# Calculated electron affinity, ionisation energy and band gap of films with (11-20) faces

For 10 films with (11-20) faces, the electron affinity, ionisation energy and band gap were determined by calculation. The method was HSEsol and the code was VASP. All structures had been optimised with PBEsol before the present calculations.

| crystal | crystal structure | film | electron affinity (eV) | ionisation energy (eV) | band gap (eV) |
|---|---|---|---|---|---|
| MgZnNF(11-20) | P-6m2 | 3.5 Å | 2.53 | 6.02 | 3.5 |
| ScInN2(11-20) | P3m1 | 3.5 Å | 2.67 | 5.19 | 2.5 |
| Al2CS(11-20) | R3m | 3.4 Å | 2.71 | 5.34 | 2.6 |
| Si3Sn(11-20) | R3m | 6.1 Å, H-capped | 3.20 | 5.25 | 2.0 |
| Cd3TeSe2(11-20) | P3m1 | 4.4 Å | 3.44 | 6.17 | 2.7 |
| Pb2TeS(11-20) | R-3m | 8.7 Å | 3.53 | 5.13 | 1.6 |
| ZnCdHgTe3(11-20) | P3m1 | 9.0 Å | 3.78 | 5.66 | 1.9 |
| Ga3SbAs2(11-20) | P3m1 | 8.3 Å | 3.86 | 5.26 | 1.4 |
| Cd2HgSeS2(11-20) | P3m1 | 6.3 Å | 4.03 | 6.26 | 2.2 |
| In3As2P(11-20) | P3m1 | 6.4 Å | 4.49 | 5.45 | 1.0 |

On the whole, the data show an inverse tendency, with a smaller electron affinity mostly found alongside a larger band gap. One exception is Cd2HgSeS2(11-20) relative to Pb2TeS(11-20). The band gap is 2.2 eV for Cd2HgSeS2(11-20) and 1.6 eV for Pb2TeS(11-20), but the electron affinity of Cd2HgSeS2(11-20), 4.03 eV, is larger than the 3.53 eV of Pb2TeS(11-20).